This table gives calculated band gap and c/a ratio for 16 crystals of four elements. The method is PBEsol, and the program is the unnamed code.

| crystal | band gap (eV) | c/a |
|---|---|---|
| AlZnInO4 (R3m) | 1.8 | 7.87 |
| InGaZnO4 (R3m) | 1.2 | 7.77 |
| LuNi2B2C (I4/mmm) | 0.0 | 3.06 |
| Ba2CuHgO4 (P4/mmm) | 0.0 | 2.48 |
| Ba2TaBiO6 (R-3) | 2.5 | 2.40 |
| CuBiSeO (P4/nmm) | 0.3 | 2.28 |
| LaZnSbO (P4/nmm) | 0.0 | 2.25 |
| BaCuSF (P4/nmm) | 1.5 | 2.22 |
| LaAgSO (P4/nmm) | 1.3 | 2.20 |
| LaFePO (P4/nmm) | 0.0 | 2.16 |
| LaFeAsO (P4/nmm) | 0.0 | 2.14 |
| Cu2ZnSnS4 (I-4) | 0.1 | 2.00 |
| ZnCu2GeS4 (I-4) | 0.6 | 1.99 |
| CdCu2GeSe4 (I-42m) | 0.0 | 1.92 |
| BaAg2GeS4 (I-42m) | 0.5 | 1.20 |
| Tl2HgSiSe4 (I-42m) | 0.6 | 0.84 |

Knowing the band gap of a crystal here says little about its c/a ratio. Averaged over the 5 crystals that contain zinc, the c/a ratio is 4.38. For the remaining crystals it is 2.08.